**Calculated shear modulus, density and formation energy for crystals that contain tin**

For 21 crystals that contain tin, the table gives the shear modulus, density and formation energy as calculated with PET-MAD-S 1.6 in UPET. Only the formula is needed for the mean atomic mass, so it does not depend on the calculations.

```
crystal         structure  shear modulus (GPa)  density (g/cm³)  formation energy (eV/atom)  mean atomic mass (u)
Zr2GeSn2C3           Cmm2                34.59             5.79                       0.339                 66.07
Si5Ge4SnC2             Cm                62.72             4.39                       0.224                 47.81
Sn3N4                P31c                46.56             5.76                       0.200                 58.88
Si4Ge4SnPb3            P1                24.58             5.94                       0.189                 95.26
Si3Ge2Sn3              Cm                30.34             4.64                       0.186                 73.21
Si9Ge2Sn             Fmm2                39.33             3.13                       0.160                 43.06
Zn2Sn        antifluorite                10.40             6.49                       0.150                 83.16
Si7Sn5                 Cm                35.27             4.23                       0.139                 65.85
Si5GeSn2               Cm                39.67             3.93                       0.126                 56.31
Cu2Ag3AuSn2            Pm                19.68            10.53                       0.069                110.64
SiGe3Sn2           Cmc2_1                37.07             5.13                       0.044                 80.57
Ge3Sn               P-4m2                28.72             5.38                       0.041                 84.15
AuPdSn8              P2/c                18.75             8.36                      −0.058                125.31
Ge4Sn3Te6Se            Cm                18.96             5.99                      −0.151                106.52
Ge2Sn2Te3Se            Cm                18.28             5.93                      −0.175                105.56
Sn4Te3SeS4            R3m                16.49             5.23                      −0.339                 88.74
TiSn2N4             I-42d                48.92             5.65                      −0.378                 48.76
SnSe2               Fd-3m                22.45             5.67                      −0.416                 92.22
RbSnAs             P6_3mc                15.42             4.61                      −0.489                 93.03
Cs4SnPb3I12          I4/m                 6.78             4.76                      −1.309                139.74
Sc2SnSe4            I-4m2                29.95             4.92                      −1.400                 74.93
```

Si5Ge4SnC2 has the highest shear modulus in the table, 62.72 GPa, and Cs4SnPb3I12 the lowest, 6.78 GPa. In most cases, a crystal with a higher mean atomic mass has a lower shear modulus. Cu2Ag3AuSn2 goes against this tendency. Its mean atomic mass is higher than that of Zn2Sn (110.64 u against 83.16 u), yet its shear modulus, 19.68 GPa, is higher than the 10.40 GPa of Zn2Sn.